## Density and mean nearest-neighbour distance of crystals of space group R-3m that contain oxygen

With SIESTA, the density and mean nearest-neighbour distance were computed at the WC level for 10 crystals of space group R-3m that contain oxygen, which are collected in the following table. The mean atomic mass listed in the table follows from the formula of each crystal rather than from the computed results.

| crystal | mean atomic mass (u) | density (g/cm³) | mean nearest-neighbour distance (Å) |
|---|---|---|---|
| Au2BrO3 | 87.0 | 8.8 | 2.2017 |
| CdHgO2 | 86.2 | 8.8 | 2.0667 |
| RbTlO2 | 80.5 | 7.9 | 2.4704 |
| Au2ClO3 | 79.6 | 8.2 | 2.1920 |
| Au2O3F | 76.8 | 8.0 | 2.1150 |
| Sn2SeO3 | 60.7 | 5.8 | 2.2287 |
| LaCuO2 | 58.6 | 5.5 | 1.9555 |
| MgSnO2 | 43.8 | 5.7 | 2.2676 |
| Mn4ZnO8 | 31.8 | 5.0 | 1.9336 |
| KScO2 | 29.0 | 3.6 | 2.2798 |

For most crystals in the table, a higher density is accompanied by a higher mean atomic mass. An exception to this tendency is Au2ClO3: its density is higher than that of RbTlO2 (8.2 g/cm³ against 7.9 g/cm³), yet its mean atomic mass is lower (79.6 u against 80.5 u).

The volume per atom is 16.88 Å³ for RbTlO2 and 16.06 Å³ for Au2ClO3. This difference is large enough to make RbTlO2 the less dense crystal despite its heavier atoms. Averaged over the 3 crystals that contain gold, the density is 8.3 g/cm³. For the other crystals the average is 6.0 g/cm³.